Table of minimum direct gaps for crystals that contain fluorine

Listed below are 10 crystals that contain fluorine. Their minimum direct gaps were calculated in VASP with B3LYP. Before these calculations, all structures were relaxed with r2SCAN. The mean atomic mass is not calculated but taken from the formula.

| crystal | structure | mean atomic mass (u) | minimum direct gap (eV) |
|---|---|---|---|
| Ag5I4F | I4/mmm | 106.6 | 2.3 |
| Ag5Br4F | I4/mmm | 87.8 | 2.7 |
| Ag5Cl4F | I4/mmm | 70.0 | 3.0 |
| RbO3F | R3m | 30.5 | 4.5 |
| LiMnF3 | R-3 | 23.8 | 5.8 |
| KInF4 | I-4m2 | 38.3 | 6.5 |
| KScF4 | I-4m2 | 26.7 | 8.3 |
| Rb2KScF6 | Fm-3m | 36.9 | 8.9 |
| KAlF4 | I-4m2 | 23.7 | 9.1 |
| Rb2KAlF6 | Fm-3m | 35.1 | 9.2 |

Crystals with a higher mean atomic mass mostly have a smaller minimum direct gap. Rb2KScF6 and LiMnF3 go against this. Rb2KScF6 has the higher mean atomic mass (36.9 u against 23.8 u) but a larger minimum direct gap (8.9 eV against 5.8 eV).